## Table of gap between filled and empty levels and maximum shift of a host atom, point defects in crystals that contain zinc

Scope: 16 point defects in crystals that contain zinc. Quantities: gap between filled and empty levels and maximum shift of a host atom. All were calculated with r2SCAN+D4 in the unnamed plane-wave code.

| crystal | crystal structure | defect | gap between filled and empty levels (eV) | max. shift of a host atom (Å) |
|---|---|---|---|---|
| MgZn4Te2Se3 | Cm | Zn-on-Te antisite (next to 4 Zn), cell of 30 atoms | 0.823 | 0.8 |
| MgZnCdO3 | P3m1 | Cd vacancy, cell of 23 atoms | 0.000 | 0.1 |
| Zn2Cd2SeS3 | P3m1 | Se vacancy (next to 4 Cd), cell of 47 atoms | 1.584 | 0.6 |
| Zn3Hg2SeS4 | R3m | Se-on-S antisite (next to 1 Hg and 3 Zn), cell of 30 atoms | 0.723 | 0.1 |
| Ca3Zn2Cu2P4 | P-3m1 | Ca vacancy (next to 6 Cu and 6 P), cell of 32 atoms | 0.000 | 0.1 |
| Mg3Zn2O5 | R-3m | Mg-on-Zn antisite, cell of 40 atoms | 3.366 | 0.0 |
| MgZnO2 | R-3m | O vacancy (next to 6 Mg), cell of 31 atoms | 0.796 | 0.0 |
| Zn3Cd2SeS4 | R3m | Se interstitial, cell of 41 atoms | 1.364 | 1.2 |
| InGaZnO4 | Imma | Zn-on-In antisite, cell of 28 atoms | 0.000 | 0.1 |
| Zn3HgS4 | P-4m2 | Zn vacancy (site 1 of 2), +1.2% biaxial strain in the (001) plane, cell of 31 atoms | 0.000 | 0.1 |
| MgZn3Cd2O6 | Cm | O vacancy (site 1 of 6), cell of 35 atoms | 1.847 | 0.3 |
| KZn2BBr2O3 | R32 | Cu interstitial, cell of 37 atoms | 0.000 | 1.8 |
| MgZn3O4 | P3m1 | Zn interstitial, cell of 33 atoms | 0.561 | 0.8 |
| MgZnSiO4 | Imma | O vacancy (next to 1 Mg, 1 Si and 2 Zn), cell of 27 atoms | 1.799 | 0.3 |
| Zn2CdTe3 | P3m1 | Zn-on-Cd antisite, cell of 24 atoms | 1.435 | 0.2 |
| ZnCd5Se3S3 | P3m1 | Li interstitial, cell of 49 atoms | 0.000 | 0.1 |

In this table the gap between filled and empty levels and the maximum shift of a host atom show no clear relation.